Listed below are the density and mean nearest-neighbour distance of 7 crystals of space group P4/mmm that contain iridium, as calculated with PBE in ABINIT.

```
crystal   density (g/cm³)  mean nearest-neighbour distance (Å)
Al2Ir                 7.9                                 2.56
Al3RhIr2             11.5                                 2.60
TaCu2Ir              14.5                                 2.65
TaCo2Ir              15.5                                 2.64
CuIr                 15.8                                 2.66
TaRh2Ir              16.2                                 2.75
PdIr                 16.8                                 2.75
```

The density is highest for PdIr (16.8 g/cm³) and lowest for Al2Ir (7.9 g/cm³). A broad positive relation between mean nearest-neighbour distance and density is seen: the crystals with a larger mean nearest-neighbour distance mostly show a higher density. One deviation is seen for TaCu2Ir compared with TaCo2Ir: the mean nearest-neighbour distance is larger for TaCu2Ir (2.65 Å) than for TaCo2Ir (2.64 Å), whereas the density of TaCu2Ir (14.5 g/cm³) is lower than that of TaCo2Ir (15.5 g/cm³).